# A table of crystals of space group Cmcm with their density of states near the Fermi level, maximum zone-centre phonon frequency without LO shift and volume per atom

The table covers 9 crystals of space group Cmcm. Its columns give the density of states near the Fermi level, maximum zone-centre phonon frequency without LO shift and volume per atom, computed with r2SCAN in the unnamed code. The mean atomic mass is not a calculated result. It follows directly from the formula.

| crystal | mean atomic mass (u) | DOS within 0.2 eV of the Fermi level (states/eV per atom) | max. phonon at Γ, no LO shift (cm⁻¹) | volume per atom (Å³) |
|---|---|---|---|---|
| LaSi | 83 | 0.822 | 305 | 25.89 |
| ZrPb2 | 169 | 0.355 | 154 | 25.40 |
| ZrSn2 | 110 | 0.315 | 195 | 23.11 |
| Au2PbP2 | 133 | 0.317 | 519 | 21.18 |
| ZrGa2 | 77 | 0.537 | 251 | 18.32 |
| ZrGe2 | 79 | 0.268 | 250 | 18.25 |
| VGa | 60 | 0.470 | 319 | 13.92 |
| MoSi2 | 51 | 0.348 | 361 | 13.55 |
| MoB | 53 | 0.418 | 696 | 10.30 |

The largest volume per atom belongs to LaSi, with 25.89 Å³. The smallest volume per atom belongs to MoB, with 10.30 Å³. Compare the volume per atom with the mean atomic mass. In most cases the crystal whose volume per atom is larger also has the higher mean atomic mass.

LaSi and Au2PbP2 break the pattern. With 25.89 Å³ against 21.18 Å³, LaSi has the larger volume per atom. Its mean atomic mass of 83 u is lower than the 133 u of Au2PbP2. Look at this series, where one element moves down a group: ZrGe2 18.25 Å³, ZrSn2 23.11 Å³, ZrPb2 25.40 Å³. The volume per atom rises at every step.